The table lists 12 crystals that contain zinc with their band gaps, calculated with revTPSS in VASP. Each crystal structure had been relaxed with LDA beforehand. The mean atomic mass needs no calculation beyond the formula itself.

```
crystal,mean atomic mass (u),band gap (eV)
ZnCdHgTe3 (Imm2),126.86,0.6
ZnCdHgSe3 (Imm2),102.55,0.4
MgZnCd4Se6 (Pm),84.43,1.2
ZnCdHgS3 (Imm2),79.09,0.9
MgZnCd4Se3S3 (Pm),72.70,1.3
Zn3SiTe (Pmmm),70.36,0.0
MgZnCd4S6 (Pm),60.97,1.7
ZnSnN2 (R3m),53.03,0.0
ZnS (R3m),48.72,2.6
ZnGeN2 (R3m),41.51,0.0
Zn2SiGeN4 (P2_1),35.94,2.7
ZnSiN2 (R3m),30.37,0.8
```

Knowing the mean atomic mass of a crystal in this table says little about its band gap. Replacing one element by the next one down its group does not shift the band gap the same way each time: ZnCdHgS3 0.9 eV, ZnCdHgSe3 0.4 eV, ZnCdHgTe3 0.6 eV.